I ran 10 crystals of space group Imm2 through the unnamed plane-wave code at the PBEsol level. The table gives their volume per atom and density. The mean atomic mass only depends on the formula. It isn't one of the calculated values.

| crystal | volume per atom (Å³) | mean atomic mass (u) | density (g/cm³) |
|---|---|---|---|
| MgSn2Pb2Se5 | 26.15 | 107 | 6.8 |
| In2S3 | 25.69 | 65 | 4.2 |
| In2BP3 | 19.87 | 56 | 4.6 |
| Ag2Au6Sn | 17.49 | 168 | 16.0 |
| Ir3Ru | 13.90 | 169 | 20.2 |
| Zn2SnO3 | 13.72 | 50 | 6.0 |
| Ti3Al3Co2IrRu3 | 13.13 | 70 | 8.8 |
| Zr3Ge3N8 | 12.13 | 43 | 5.9 |
| Ta2NbMnO8 | 11.54 | 53 | 7.6 |
| HfTa2Nb2C5 | 11.20 | 79 | 11.7 |

If you sort by mean atomic mass, the density mostly rises along with it. A higher mean atomic mass tends to mean a higher density. Zn2SnO3 and In2S3 are a counterexample. With 65 u against 50 u, In2S3 has the higher mean atomic mass. But its density is lower: 4.2 g/cm³, against 6.0 g/cm³ for Zn2SnO3. In2S3 comes out less dense than Zn2SnO3. Its atoms are heavier, but its volume per atom is larger: 25.69 Å³ against 13.72 Å³. That is the whole reason. Another case is MgSn2Pb2Se5 against Ti3Al3Co2IrRu3. With 107 u against 70 u, MgSn2Pb2Se5 has the higher mean atomic mass. Even so, its density is lower: 6.8 g/cm³ for MgSn2Pb2Se5 and 8.8 g/cm³ for Ti3Al3Co2IrRu3. Why is MgSn2Pb2Se5 less dense than Ti3Al3Co2IrRu3 with heavier atoms? Its atoms take up more room, 26.15 Å³ against 13.13 Å³. For density, Ir3Ru is at the top with 20.2 g/cm³. In2S3 is at the bottom with 4.2 g/cm³.